**Calculated effective electron mass, minimum direct gap and effective hole mass for crystals that contain sulfur**

The table below lists the effective electron mass, minimum direct gap and effective hole mass of 14 crystals that contain sulfur, all calculated with PBE+D3(BJ) in GPAW.

| crystal | structure | electron mass (mₑ) | minimum direct gap (eV) | hole mass (mₑ) |
|---|---|---|---|---|
| GaIn5Se5S | P3m1 | 0.07 | 0.320 | 0.119 |
| Hf4TiS10 | C2/m | 0.76 | 0.490 | 0.591 |
| GeSnSeS3 | P3m1 | 0.37 | 0.805 | 0.633 |
| PtSnSeS3 | Pm | 0.72 | 0.841 | 0.381 |
| InBi2SbS6 | Cm | 0.26 | 0.889 | 0.609 |
| ZrHfSeS5 | Pm | 0.30 | 0.923 | 0.620 |
| HfSn2S6 | R-3 | 0.49 | 0.946 | 0.544 |
| Zr3SeS5 | P3m1 | 0.56 | 0.996 | 0.303 |
| ZrSn3SeS7 | P3m1 | 0.48 | 1.133 | 0.307 |
| ZrS2 | CdI2 type | 0.57 | 1.395 | 0.606 |
| WMo2S6 | P3m1 | 0.61 | 1.544 | 0.676 |
| Hf2SnS6 | P-3m1 | 0.50 | 1.632 | 0.720 |
| MgPbSeS | P-6m2 | 0.39 | 1.636 | 0.559 |
| BaS | rock salt | 0.43 | 2.251 | 0.554 |

The minimum direct gap ranges from 0.320 eV for GaIn5Se5S up to 2.251 eV for BaS. Knowing the minimum direct gap of a crystal here tells us little about its effective hole mass.